This entry collects the band gap and volume per atom of 12 crystals that contain oxygen. The values are results of PW91 calculations performed with SIESTA.

```
crystal,structure,band gap (eV),volume per atom (Å³)
Na3BrO,Pm-3m,1.977,19.74
Ba2LaTaO6,C2/m,3.546,16.53
W2SnO8,Cmmm,0.000,12.13
LiNbO3,R-3c,2.361,10.94
Co3Pd2PtO6,C2/m,0.000,10.54
Ba3PbS2O10,Cm,3.180,17.83
SrCaScVO6,I-4,1.521,12.09
Na6BrClO2,Fm-3m,2.049,19.30
IrO2,Pa-3,0.000,9.94
Sb3O7F,Cmmm,0.000,13.21
TiSiO4,F-43m,4.014,21.03
CrInAsO6,P312,0.000,10.76
```

Crystals with a larger volume per atom tend, on the whole, to have a larger band gap as well. The tendency does not hold for Na3BrO and Ba2LaTaO6. With a volume per atom of 19.74 Å³, Na3BrO lies above Ba2LaTaO6 at 16.53 Å³, yet the band gap of Na3BrO is smaller, with 1.977 eV against 3.546 eV. The values of volume per atom lie between 9.94 Å³, found for IrO2, and 21.03 Å³, found for TiSiO4.

Band gaps from PW91 tend to be smaller than experimental values.